## Band gap and ionisation energy in films that contain silver

This entry lists 14 films that contain silver together with their band gap and ionisation energy, which I obtained from HSE06@PBE calculations in GPAW 26.7.0. The geometries come from an earlier relaxation with r2SCAN.

```
crystal        crystal structure                     film  band gap (eV)  ionisation energy (eV)
Ag4TeSe(010)                  Pc                    8.7 Å          1.121                   5.352
SrAgSF(100)               P4/nmm                    4.0 Å          2.271                   5.382
NaAgCl2(001)                   –  11 Å, Na at the surface          3.244                   5.936
KAgBr2(10-10)              P-3m1                    7.3 Å          3.557                   6.393
Ag4WO4(001)               I4/mmm                    4.8 Å          2.928                   6.393
LuAgSe2(001)          P2_12_12_1                   13.4 Å          2.295                   6.447
AgCl(001)              rock salt                   10.9 Å          2.576                   6.715
InAgS2(010)               Pna2_1                    4.1 Å          3.024                   6.731
Ag2S(010)                   Cmcm                    6.9 Å          2.985                   6.789
AgGaS2(110)                I-42d                    4.1 Å          3.640                   7.124
AlAgO2(010)               Pna2_1                    3.4 Å          3.005                   7.323
Ag2SO4(010)                 Fddd                    5.7 Å          3.145                   7.688
AgHF2(11-20)                R-3m                    7.4 Å          3.949                   7.738
AgReO4(001)               I4_1/a                   11.3 Å          3.723                   8.435
```

- Where the ionisation energy is higher, the band gap tends to be larger too, with some exceptions.
- Ag2S(010) does not fit this: its ionisation energy is higher than that of KAgBr2(10-10) (6.789 eV against 6.393 eV), yet its band gap is smaller (2.985 eV against 3.557 eV).
- AgCl(001) and NaAgCl2(001) are another exception: AgCl(001) has the higher ionisation energy (6.715 eV against 5.936 eV), yet its band gap is smaller (2.576 eV against 3.244 eV).
- In this set the band gap is smallest for Ag4TeSe(010) (1.121 eV) and largest for AgHF2(11-20) (3.949 eV).